The following table contains calculated values of the minimum optical phonon frequency and mean nearest-neighbour distance for 14 crystals that contain scandium. The calculations were performed in the unnamed code with r2SCAN.

```
crystal	structure	min. optical phonon at Γ (cm⁻¹)	mean nearest-neighbour distance (Å)
Sc4Se3S	Pm-3m	59.4	2.700
ScHfCu2	P4/mmm	106.3	2.776
Sc2GaIn2N5	C2/m	112.2	2.207
YScAl2O6	Imm2	-70.6	1.934
LuYSc2O6	Imm2	-102.5	2.100
ScAgSe2	I-42d	23.0	2.595
La2YScO6	P2_1/c	86.8	2.183
ScTlSe2	R-3m	44.8	2.870
Sc3GaO6	R-3	173.7	2.024
ScIrSb	P-62m	-56.8	2.736
ScAl2GaN4	P4/mmm	147.7	2.036
LaScSe3	Pnma	39.0	2.738
Sc3GaInN5	Imm2	-76.0	2.194
LuScV2O8	I-4m2	96.3	1.785
```

Comparing minimum optical phonon frequency with mean nearest-neighbour distance across the table does not reveal a consistent trend. The minimum optical phonon frequency ranges from -102.5 cm⁻¹ for LuYSc2O6 to 173.7 cm⁻¹ for Sc3GaO6. Where a frequency in this table is negative, it represents an imaginary mode. A structure with such a mode is not stable in this form.